### Selected crystals that contain niobium: calculated densities

The table lists the densities of 18 crystals that contain niobium, calculated with WC in SIESTA. Unlike the other columns, the mean atomic mass requires no calculation beyond the formula.

| crystal | structure | density (g/cm³) | mean atomic mass (u) |
|---|---|---|---|
| NbN | WC type | 8.239 | 53 |
| HfNb2MoN4 | P2/m | 9.955 | 65 |
| BaNb2PbO6 | P4/mmm | 7.721 | 63 |
| Zr2TiNb2N5 | R-3m | 7.422 | 49 |
| Hf3NbO8 | Amm2 | 9.694 | 63 |
| TiNbSi4 | P2_1/m | 4.846 | 42 |
| NbMo3N4 | P2/m | 8.971 | 55 |
| LaNbO4 | P2/c | 6.013 | 49 |
| NbO2 | C2/m | 5.154 | 42 |
| NbV3O10 | Amm2 | 3.287 | 29 |
| KNbO3 | R3m | 4.652 | 36 |
| TaNb3Ge4Sb2As2 | I4mm | 8.744 | 95 |
| NbNO | I4_1md | 5.184 | 41 |
| TaNbMo2 | P2/m | 11.743 | 116 |
| ZrHf3Nb2N6 | P-3m1 | 11.017 | 75 |
| NbTlF8 | Amm2 | 5.327 | 45 |
| Hf3NbO8 | Cmmm | 9.918 | 63 |
| NbWO5 | Amm2 | 6.242 | 51 |

Crystals with a higher mean atomic mass tend to have a higher density. A deviation: TaNb3Ge4Sb2As2 has mean atomic mass 95 u and density 8.744 g/cm³, while Hf3NbO8 (Cmmm) has mean atomic mass 63 u and density 9.918 g/cm³. Although the mean atomic mass of TaNb3Ge4Sb2As2 is higher, its density is lower.

Although its atoms are heavier, TaNb3Ge4Sb2As2 is less dense than Hf3NbO8 (Cmmm). The reason is the volume per atom, which is 18.1 Å³ for TaNb3Ge4Sb2As2 and 10.6 Å³ for Hf3NbO8 (Cmmm). Comparison of BaNb2PbO6 with NbMo3N4 gives a further exception. For mean atomic mass, BaNb2PbO6 gives 63 u and NbMo3N4 gives 55 u, so BaNb2PbO6 has the higher mean atomic mass. For density, BaNb2PbO6 gives 7.721 g/cm³ and NbMo3N4 gives 8.971 g/cm³, so the density of BaNb2PbO6 is lower. Volume per atom: 13.5 Å³ for BaNb2PbO6, 10.1 Å³ for NbMo3N4. The larger space taken by each atom accounts for the lower density of BaNb2PbO6, despite its heavier atoms. Extremes of density: maximum 11.743 g/cm³ (TaNbMo2), minimum 3.287 g/cm³ (NbV3O10).